Each row gives change in volume per atom and distance to the site's neighbours for one of 10 bismuth-doped crystals that contain germanium. The values come from PBE calculations in the unnamed plane-wave code.

\begin{tabular}{lrrrr}
\hline
crystal & crystal structure & defect & change in volume (\%) & mean distance to neighbours (Å) \\
\hline
SiGe3 & R-3m & Bi-doped, +1\% biaxial strain in the (0001) plane, cell of 32 atoms & 1.427 & 2.72 \\
Si3Ge5 & P3m1 & Bi-doped, cell of 72 atoms & 1.269 & 2.70 \\
Si4GeSn3 & Cm & Bi-doped, cell of 32 atoms & 2.428 & 2.81 \\
Ni8Si3Ge5 & Pm & Bi-doped, cell of 32 atoms & 3.081 & 2.60 \\
GeSnO4 & Cmmm & Bi-doped, cell of 24 atoms & 6.895 & 2.19 \\
SiGe & zinc blende & Bi-doped, cell of 32 atoms & 2.098 & 2.68 \\
SiGeSn2O8 & Cmm2 & Bi-doped, cell of 48 atoms & 1.801 & 2.18 \\
SiGe3Sn2N8 & R-3m & Bi-doped, cell of 28 atoms & 2.517 & 2.18 \\
Si3GeO8 & P2/m & Bi-doped, cell of 48 atoms & 5.206 & 2.13 \\
Ge2Sb2Te5 & Cm & Bi-doped, cell of 36 atoms & 0.756 & 3.16 \\
\hline
\end{tabular}

In most cases, the crystal with the larger change in volume per atom has the smaller distance to the site's neighbours. Bi-doped Ni8Si3Ge5 and Bi-doped SiGeSn2O8 go against this tendency. Bi-doped Ni8Si3Ge5 has the larger change in volume per atom of the two (3.081 % against 1.801 %). Yet its distance to the site's neighbours is larger: 2.60 Å against 2.18 Å. The 3 crystals that contain oxygen have a mean change in volume per atom of 4.634 %. The others have a mean of 1.939 %. The largest change in volume per atom is found for Bi-doped GeSnO4, with 6.895 %. The smallest is found for Bi-doped Ge2Sb2Te5, with 0.756 %.